Overview of effective hole mass and minimum direct gap in crystals of four elements

Each row below is one of 11 crystals of four elements, with its effective hole mass and minimum direct gap as calculated by ABINIT 10.8.3 using PBEsol.

```
crystal,hole mass (mₑ),minimum direct gap (eV)
AlIn2AsP2 (P3m1),0.14,0.6
Al3InSb2As2 (P-4m2),0.15,0.8
InGaZnO4 (R3m),1.01,1.1
NbAlPb2O6 (Amm2),0.46,1.3
Al2Ga4AsP5 (Cm),0.29,1.3
Y2ScInN4 (R3m),0.43,1.4
K3TaNb2O9 (P4mm),1.63,2.3
HfSi2SnO8 (I-4m2),2.28,2.9
Sr2CaWO6 (Pmmn),1.64,2.9
K3Mo2ClO7 (P6_3/mmc),8.49,3.3
LaLuAl2O6 (R32),0.94,5.0
```

At the upper end of the minimum direct gap range is LaLuAl2O6, with 5.0 eV. At the lower end is AlIn2AsP2, with 0.6 eV. Looking at minimum direct gap and effective hole mass side by side, most crystals with a larger minimum direct gap also show a larger effective hole mass. An example that goes the other way: the minimum direct gap of Y2ScInN4 (1.4 eV) is larger than that of InGaZnO4 (1.1 eV), and still Y2ScInN4 has a smaller effective hole mass, 0.43 mₑ compared with 1.01 mₑ. The 4 crystals that contain indium have a mean minimum direct gap of 1.0 eV. The others average 2.7 eV. Calculations of this kind do not show whether all of these crystals can actually be made, and some of them exist only on paper.